Calculated work function, mean nearest-neighbour distance and surface energy of films with (010) faces

The table lists work function, mean nearest-neighbour distance and surface energy for 14 films with (010) faces, calculated with PBE in GPAW 26.7.0.

```
crystal          crystal structure    film  work function (eV)  mean nearest-neighbour distance (Å)  surface energy (J/m²)
Ba2AlAs(010)                  Amm2   5.1 Å                 2.4                                2.951                  0.570
LaCeAl2Si2(010)               Imm2   4.3 Å                 3.1                                2.651                  1.171
CuAu(010)                     C2/m  13.7 Å                 4.7                                2.673                  1.092
Si2GeC(010)                     Cm   5.2 Å                 5.0                                2.007                  1.111
CoNiSiGe(010)               Pmc2_1  17.7 Å                 4.3                                2.297                  1.895
WMo(010)                      Cmmm   6.7 Å                 4.8                                2.688                  3.106
MgZn2CdO4(010)                Amm2  12.0 Å                 5.4                                1.963                  2.183
Ga3Sn(010)                      Cm  10.5 Å                 4.0                                2.596                  0.284
YGe(010)                      Cmcm   5.4 Å                 2.7                                2.888                  0.988
Si2Ge2SnC(010)                  Cm   5.5 Å                 4.4                                2.102                  0.810
Al7Cu(010)                    Cmmm   5.8 Å                 4.0                                2.675                  0.929
MoGe2(010)                    Pnma   5.2 Å                 4.5                                2.531                  1.664
Nb3AsP2(010)                  Imm2  10.1 Å                 4.6                                2.496                  2.408
Ca2ZnPt(010)                  Amm2   8.5 Å                 3.0                                2.735                  0.692
```

- A larger work function mostly goes with a smaller mean nearest-neighbour distance.
- An exception: WMo(010) has the larger work function (4.8 eV against 4.3 eV for CoNiSiGe(010)) but a larger mean nearest-neighbour distance (2.688 Å against 2.297 Å).
- Values of mean nearest-neighbour distance run from 1.963 Å (MgZn2CdO4(010)) up to 2.951 Å (Ba2AlAs(010)).